Properties of films that contain tin: electron affinity, minimum direct gap and ionisation energy

Using SIESTA, the electron affinity, minimum direct gap and ionisation energy of 8 films that contain tin were calculated with PW91. The results are tabulated below. Structural relaxation had been carried out separately, with PBEsol, prior to these calculations.

```
crystal            crystal structure              film  electron affinity (eV)  minimum direct gap (eV)  ionisation energy (eV)
Hf2NiPtSn2(11-20)                R3m             4.4 Å                    3.66                      0.4                     4.0
Si7Sn(010)                      Cmm2  19.0 Å, H-capped                    3.95                      0.4                     4.3
SnC(10-10)                  wurtzite   6.1 Å, H-capped                    2.11                      2.5                     4.6
Si3GeSn2(100)                  I-4m2   4.1 Å, H-capped                    3.37                      1.5                     4.9
ZnSnSbAs(11-20)                  R3m             4.3 Å                    4.14                      1.0                     4.9
Sn2SeS3(110)                    Imm2             5.2 Å                    4.45                      1.3                     5.5
HfSnO4(100)                     Cmmm            13.6 Å                    6.04                      1.5                     7.5
SnSiO4(110)                   C222_1            15.3 Å                    5.73                      2.8                     8.3
```

Where the ionisation energy is higher, the minimum direct gap is usually larger too. An exception is seen for Sn2SeS3(110) and SnC(10-10): Sn2SeS3(110) has the higher ionisation energy of the two (5.5 eV against 4.6 eV), yet its minimum direct gap is smaller (1.3 eV against 2.5 eV).